Each row gives the calculated distance to the site's neighbours and maximum atomic spin moment of one of 11 point defects in crystals that contain iridium (PBE, VASP).

```
crystal,crystal structure,defect,mean distance to neighbours (Å),max. spin moment of an atom (μB)
TiIrO4,Cmmm,"Fe-doped, cell of 24 atoms",1.92,1.438
IrO2,P4_2/mnm,"Fe-doped, cell of 24 atoms",1.94,1.071
IrRu3O8,Pmmm,"Fe-doped, cell of 24 atoms",1.94,1.227
CoIrCl6,–,"Mo-doped, sheet, cell of 32 atoms",2.42,2.133
LaNiIrAs2,P4/nmm,"Co-doped, cell of 30 atoms",2.47,0.991
Co3Ir,P6_3/mmc,"Zn-doped, cell of 24 atoms",2.57,1.560
Co2NiIr,P3m1,25% Li,2.60,1.719
CoIr,P4/nmm,12.5% Mn,2.66,2.806
Mn3Al3Ir2,P-6m2,8.33% Zn,2.67,3.471
AlCoIr2,P-3m1,"Ni-doped, cell of 32 atoms",2.69,1.771
Ir,hcp,2.78% Mn,2.72,2.876
```

The distance to the site's neighbours ranges from 1.92 Å for Fe-doped TiIrO4 to 2.72 Å for Ir with 2.78% Mn. Where the distance to the site's neighbours is larger, the maximum atomic spin moment tends to be larger too. Compare Co-doped LaNiIrAs2 and Fe-doped TiIrO4: the distance to the site's neighbours is 2.47 Å against 1.92 Å, so larger for Co-doped LaNiIrAs2, but the maximum atomic spin moment of Co-doped LaNiIrAs2, 0.991 μB, is smaller than the 1.438 μB of Fe-doped TiIrO4. With distance to the site's neighbours 2.69 Å for Ni-doped AlCoIr2 and 2.72 Å for Ir with 2.78% Mn, the two are close, yet their maximum atomic spin moments differ clearly: 1.771 μB against 2.876 μB. The 3 crystals that contain oxygen average 1.93 Å in distance to the site's neighbours, the others 2.60 Å.